Overview of point defects in crystals that contain arsenic with calculated density of states near the Fermi level, change in volume per atom and substitution energy

This table gives calculated values, not measured ones: the density of states near the Fermi level, change in volume per atom and substitution energy of 11 point defects in crystals that contain arsenic, obtained with LDA in CP2K 2026.2.

| crystal | crystal structure | defect | DOS within 0.4 eV of the Fermi level (states/eV per atom) | change in volume (%) | substitution energy (eV) |
|---|---|---|---|---|---|
| Sb2AsS2 | C2/m | Te-doped, cell of 30 atoms | 0.108 | 0.99 | 0.1 |
| AlGaBiAs | R3m | Cd-doped, cell of 28 atoms | 0.116 | 0.68 | 0.6 |
| Ga2InSb2As | P3m1 | Sn-doped, cell of 24 atoms | 0.119 | -0.56 | 0.4 |
| In3AsPN | P3m1 | C-doped, cell of 24 atoms | 0.136 | -4.03 | 2.6 |
| Ga3Sb2As | P3m1 | Mg-doped, cell of 24 atoms | 0.142 | 0.90 | -0.2 |
| GaIn2SbAs2 | P3m1 | Sn-doped, cell of 24 atoms | 0.144 | 1.08 | 0.5 |
| As4P | Cm | Sb-doped, cell of 30 atoms | 0.151 | 1.76 | 0.2 |
| Al3Ga4BAs4N4 | P3m1 | Sb-doped, cell of 32 atoms | 0.152 | 1.80 | 1.8 |
| CuAsS | Pnma | Br-doped, cell of 24 atoms | 0.183 | 2.86 | 0.7 |
| Y2AsBr3 | P4/mmm | Se-doped, cell of 24 atoms | 0.208 | -0.08 | -1.8 |
| InAs | rock salt | Ge-doped, cell of 32 atoms | 0.527 | 0.13 | 0.6 |

Sorting by change in volume per atom leaves the substitution energy without a recognizable pattern. The highest substitution energy belongs to C-doped In3AsPN (2.6 eV), the lowest to Se-doped Y2AsBr3 (-1.8 eV).

All defects carry no charge. Their energies assume that atoms are exchanged with the pure elements.